### Defect formation energy, gap between filled and empty levels, maximum shift of a host atom and outward shift of the neighbours for a set of point defects in crystals that contain tellurium

The table lists the defect formation energy, gap between filled and empty levels, maximum shift of a host atom and outward shift of the neighbours of 9 point defects in crystals that contain tellurium, calculated with PBE+D3(BJ) in GPAW.

| crystal | crystal structure | defect | defect formation energy (eV) | gap between filled and empty levels (eV) | max. shift of a host atom (Å) | mean outward shift of neighbours (Å) |
|---|---|---|---|---|---|---|
| Ga2TeSe | P3m1 | Ga vacancy (site 5 of 8), cell of 47 atoms | 2.14 | 0.000 | 2.2 | -0.67 |
| GaTlGe2Te2 | R3m | Ge-on-Tl antisite, cell of 24 atoms | 0.07 | 0.000 | 0.2 | -0.14 |
| Ga2In2TeSe3 | P3m1 | In vacancy (next to 1 Ga and 3 Te), cell of 31 atoms | 1.09 | 0.000 | 1.9 | -0.26 |
| GaInTe2 | P-6m2 | Ga-on-Te antisite (next to 3 In), cell of 32 atoms | 1.98 | 0.000 | 0.4 | -0.35 |
| Mo4Te2Se3S3 | Pm | Mo vacancy (site 1 of 4), cell of 23 atoms | 5.47 | 0.026 | 0.5 | 0.04 |
| Ga3InTe2S2 | P3m1 | S-on-Te antisite (site 1 of 2), cell of 32 atoms | -0.86 | 0.101 | 0.1 | -0.10 |
| Ga8Te3Se3S2 | P3m1 | Se vacancy (site 2 of 3), cell of 47 atoms | 3.06 | 0.216 | 0.3 | -0.33 |
| WMoTe2Se2 | P3m1 | Te-on-Se antisite (next to 3 Mo), cell of 24 atoms | 0.61 | 0.576 | 0.1 | 0.05 |
| WMoTeSe3 | P3m1 | Se-on-Te antisite, cell of 24 atoms | -0.73 | 0.686 | 0.0 | -0.03 |

With 5.47 eV, the Mo vacancy in Mo4Te2Se3S3 has the highest defect formation energy of all entries, whereas the defect formation energy of the S-on-Te antisite in Ga3InTe2S2, -0.86 eV, is the lowest. A higher defect formation energy is, for most entries, accompanied by a larger maximum shift of a host atom. This does not apply to every pair. The Se vacancy in Ga8Te3Se3S2 has a higher defect formation energy than the In vacancy in Ga2In2TeSe3 (3.06 eV and 1.09 eV) and nevertheless a smaller maximum shift of a host atom (0.3 Å and 1.9 Å).

All defects considered are neutral. Their energies are given for exchange of atoms with the pure elements.